For 11 crystals of space group R3m, the table gives the density, volume per atom and maximum zone-centre phonon frequency without LO shift. These are calculated values, obtained with rVV10 in the unnamed code.

| crystal | density (g/cm³) | volume per atom (Å³) | max. phonon at Γ, no LO shift (cm⁻¹) |
|---|---|---|---|
| SnBiSbTe4 | 6.549 | 34.77 | 147.54 |
| InGeBiTe4 | 6.604 | 32.57 | 145.86 |
| GeBi2Te2Se2 | 6.860 | 31.25 | 177.90 |
| GeSnTeSe | 5.643 | 29.27 | 163.08 |
| TiTe2 | 5.895 | 28.46 | 249.20 |
| SnBiSbS4 | 5.293 | 25.89 | 250.23 |
| CdGeSe3 | 5.905 | 23.73 | 197.72 |
| TiSe2 | 5.023 | 22.68 | 280.31 |
| Sc2GeS4 | 3.111 | 22.17 | 348.65 |
| TiS2 | 3.161 | 19.61 | 363.88 |
| TiO2 | 3.816 | 11.58 | 719.57 |

The density mostly runs against the maximum zone-centre phonon frequency without LO shift. Crystals whose maximum zone-centre phonon frequency without LO shift is higher generally show a lower density. A case that breaks the pattern is GeBi2Te2Se2. Its maximum zone-centre phonon frequency without LO shift of 177.90 cm⁻¹ is higher than the 147.54 cm⁻¹ of SnBiSbTe4, and yet its density, at 6.860 g/cm³, is higher than the 6.549 g/cm³ of SnBiSbTe4.

The density spans a range from 3.111 g/cm³ for Sc2GeS4 up to 6.860 g/cm³ for GeBi2Te2Se2, which mark the lowest and highest values in the set. A mean density of 3.855 g/cm³ is found for the 3 crystals that contain sulfur, against 5.787 g/cm³ for the remaining ones.